### Elemental crystals compared by Grüneisen parameter and density

In this section we look at 7 elemental crystals, whose Grüneisen parameter and density were calculated with PBEsol in VASP 6.6.1 and are given in the table below.

| crystal | structure | Grüneisen parameter at 300 K | density (g/cm³) |
|---|---|---|---|
| Ru | fcc | 2.6 | 12.55 |
| Ag | hcp | 2.5 | 10.73 |
| Ag | P6_3/mmc | 2.5 | 10.75 |
| Ru | hcp | 2.1 | 12.61 |
| Cu | R-3m | 2.0 | 9.29 |
| Zr | hcp | 0.9 | 6.74 |
| C | diamond | 0.8 | 3.55 |

In the table, Ru (hcp) has the highest density and C the lowest, with values of 12.61 g/cm³ and 3.55 g/cm³ respectively. In most cases, a crystal with a larger Grüneisen parameter also has a higher density, though this should be read as a tendency rather than a strict rule. Looking closely, Ag (hcp) and Ru (hcp) do not fit the pattern. The Grüneisen parameter is 2.5 for Ag (hcp) and 2.1 for Ru (hcp), while the density is 10.73 g/cm³ for Ag (hcp) and 12.61 g/cm³ for Ru (hcp), so the density of Ag (hcp) is lower.